Calculations with PBEsol, run in VASP 6.6.1, supplied the mean nearest-neighbour distance and formation energy of the 14 crystals of space group Pmm2 collected in the table below. The mean atomic mass shown alongside follows from the formula alone and is not a calculated result.

```
crystal     mean atomic mass (u)  mean nearest-neighbour distance (Å)  formation energy (eV/atom)
GeSn2Pb5                     168                               2.8253                       0.247
Ni3Ru5                        85                               2.5551                       0.130
GaInTe2H2                     74                               2.2653                       0.128
Hg8Te7Se                     161                               2.7814                      -0.147
CuAgPdSn                      99                               2.6992                      -0.175
Al4BiSbP2                     63                               2.4837                      -0.202
NiPdS2                        57                               2.2049                      -0.386
B4AsN3                        20                               1.6472                      -0.498
YAgTeS                        89                               2.6409                      -1.074
WTeO6                         51                               1.8948                      -1.492
TiPbBi2O6                     77                               2.0657                      -1.695
V2O5                          26                               1.7538                      -2.197
HfTi2GeO8                     40                               1.9334                      -2.892
SrHfTiPbO6                    62                               2.0613                      -2.952
```

There is a general trend linking the two properties. Crystals whose mean nearest-neighbour distance is larger mostly have a mean atomic mass that is higher too. The trend does not always hold. Al4BiSbP2 has a larger mean nearest-neighbour distance than TiPbBi2O6 (2.4837 Å against 2.0657 Å), yet its mean atomic mass is lower: 63 u compared with 77 u. B4AsN3 has the smallest mean nearest-neighbour distance in the table (1.6472 Å), and GeSn2Pb5 the largest (2.8253 Å).